Table of surface energy and mean nearest-neighbour distance: films that contain ruthenium

The table lists surface energy and mean nearest-neighbour distance for 20 films that contain ruthenium, calculated with MACE-MPA-0 in MACE 0.3.16.

```
crystal         crystal structure    film  surface energy (J/m²)  mean nearest-neighbour distance (Å)
CuRuBC(010)                  Amm2   3.5 Å                   1.38                                 1.89
TiRuO4(100)               P-42_1m   7.0 Å                   0.95                                 1.90
RuAsN(100)                 Pmn2_1   4.2 Å                   0.73                                 1.92
CaRuO3(100)                  Pnma   8.3 Å                   1.18                                 2.03
Sr2NbRuO6(100)               I4/m   8.4 Å                   1.06                                 2.07
ZrRuN2(11-20)                R-3m   8.2 Å                   1.46                                 2.10
Ba2RuO4(001)               I4/mmm  13.6 Å                   0.33                                 2.25
CeRuPO(100)                P4/nmm   8.0 Å                   1.43                                 2.26
CoRuSi2(100)                 P2_1  13.7 Å                   2.37                                 2.32
NiIrRuSi6(100)               Imm2   3.9 Å                   1.29                                 2.37
RuOsAs4(110)                 P2/m  10.6 Å                   1.20                                 2.42
NiCuRu(110)                  I4mm   3.7 Å                   1.96                                 2.43
Mn2RuSi(110)                F-43m   8.1 Å                   2.04                                 2.48
RuSi(110)               CsCl type  10.2 Å                   1.70                                 2.50
NiRu(10-10)                  R-3m   5.3 Å                   2.37                                 2.51
RuGe(001)                   P2_13   9.7 Å                   1.63                                 2.51
Al2Ru(010)                   Fddd   8.0 Å                   1.96                                 2.55
CoNiRu2(110)                 Pmmm   6.3 Å                   2.16                                 2.56
NbRu3(111)             Cu3Au type   4.5 Å                   2.05                                 2.63
TaNb2Ru9(0001)              P-3m1  20.0 Å                   2.23                                 2.70
```

The mean nearest-neighbour distance of Ba2RuO4(001) (2.25 Å) is close to that of CeRuPO(100) (2.26 Å). Their surface energies, 0.33 J/m² and 1.43 J/m², are not. The surface energy is mostly higher where the mean nearest-neighbour distance is larger. Against this tendency, the mean nearest-neighbour distance of RuGe(001) exceeds that of CoRuSi2(100) (2.51 Å against 2.32 Å), while its surface energy is lower: 1.63 J/m² against 2.37 J/m². Another exception: Ba2RuO4(001) has a larger mean nearest-neighbour distance than CuRuBC(010) (2.25 Å against 1.89 Å) and still a lower surface energy (0.33 J/m² against 1.38 J/m²). The 5 crystals that contain oxygen have a mean surface energy of 0.99 J/m². The others average 1.77 J/m².